# Crystals of the NiAs type: calculated lattice parameter a and density of states near the Fermi level

Table 1 gives calculated values of lattice parameter a and density of states near the Fermi level for 9 crystals of the NiAs type. The calculations used LDA and were run in SIESTA.

| crystal | a (Å) | DOS within 0.2 eV of the Fermi level (states/eV per atom) |
|---|---|---|
| TiAs | 3.588 | 0.8 |
| TiSe | 3.366 | 0.6 |
| InBi | 4.172 | 0.6 |
| NbC | 3.082 | 0.5 |
| PtSb | 4.174 | 0.4 |
| PdSb | 4.092 | 0.4 |
| InP | 3.821 | 0.4 |
| AlNi | 2.674 | 0.3 |
| HfSe | 3.399 | 0.3 |

The lattice parameter a ranges from 2.674 Å for AlNi to 4.174 Å for PtSb. The table shows no clear relation between the density of states near the Fermi level and the lattice parameter a.